### Formation energy and band gap of crystals that contain tin

The table collects PBEsol results from ABINIT for the formation energy and band gap of 18 crystals that contain tin. Unlike the other columns, the mean atomic mass comes directly from the formula rather than from the calculations.

```
crystal,formation energy (eV/atom),mean atomic mass (u),band gap (eV)
Si8GeSnC10 (Pm),-0.04,26.81,0.942
Si4GeSnN8 (Pm),-0.73,29.70,2.761
Ca2TiSnO6 (P4/mmm),-2.65,34.27,1.826
HfSi2SnO8 (Immm),-2.56,40.11,2.516
SnSe2O6 (P2_1/c),-1.09,41.41,3.238
Sr2TiSnO6 (I4/m),-2.78,43.78,3.069
GeSn3O8 (P2),-1.67,46.40,1.200
Zn3Sn2O5 (Imm2),-1.35,51.36,1.471
MgSnSeC (R3m),0.41,58.50,0.000
ZrSnPb2O6 (Amm2),-1.98,72.03,2.271
Si4Ge3Sn5 (P3m1),0.13,76.98,0.000
VGe2Sn (P-4m2),0.56,78.73,0.000
LiMgPtSn (F-43m),-0.70,86.26,0.000
CdSnSe2 (R-3m),-0.45,97.27,0.000
CuAgSn2 (P-3m1),-0.03,102.21,0.000
Hf3TiNi4Sn4 (P-43m),-0.65,107.75,0.426
Ge3SnPb2 (I-4m2),0.21,125.17,0.000
Sn2Bi2Te4Se (Cm),-0.22,138.31,0.000
```

The 7 crystals that contain oxygen have a mean band gap of 2.227 eV, and the others one of 0.375 eV. In most cases, the crystal with the larger band gap has the lower formation energy. Compared with Ca2TiSnO6, SnSe2O6 has a larger band gap (3.238 eV against 1.826 eV) but a higher formation energy (−1.09 eV/atom against −2.65 eV/atom), contrary to the trend. Si8GeSnC10 and LiMgPtSn form a further counterexample. Although Si8GeSnC10 has the larger band gap (0.942 eV versus 0.000 eV), it has a higher formation energy, with −0.04 eV/atom against −0.70 eV/atom for LiMgPtSn.